**Results for crystals of four elements: minimum direct gaps**

We calculate the minimum direct gaps of 9 crystals of four elements with MS0 in VASP, and the table below gives the results. Before these calculations, HSE06 relaxes all crystal structures. The mean atomic mass does not come from the calculations: it follows from the formula.

```
crystal     structure  minimum direct gap (eV)  mean atomic mass (u)
Li8ZrSnO8        Amm2                     3.86                    22
ZnInAsTe          R3m                     0.40                    96
Cs2NiBrCl5       I4mm                     1.23                    65
Mg2CdSeS2      Cmc2_1                     3.10                    51
Zn2GaAgSe4      I-42m                     1.09                    78
K2Ge2Pb2O7        P-3                     3.55                    58
BeAg2SnS4         I-4                     1.42                    59
ZnGaAsS           R3m                     1.35                    61
Ga4CdSb4S         R3m                     0.20                    91
```

Li8ZrSnO8 has the largest minimum direct gap in the table, 3.86 eV, and Ga4CdSb4S has the smallest minimum direct gap, 0.20 eV. In most cases, a larger minimum direct gap goes with a lower mean atomic mass. ZnInAsTe and Ga4CdSb4S go against this tendency: ZnInAsTe has the larger minimum direct gap (0.40 eV against 0.20 eV), yet its mean atomic mass is higher, 96 u against 91 u.

These calculations leave open whether every crystal here can be made. Some of them exist only on paper.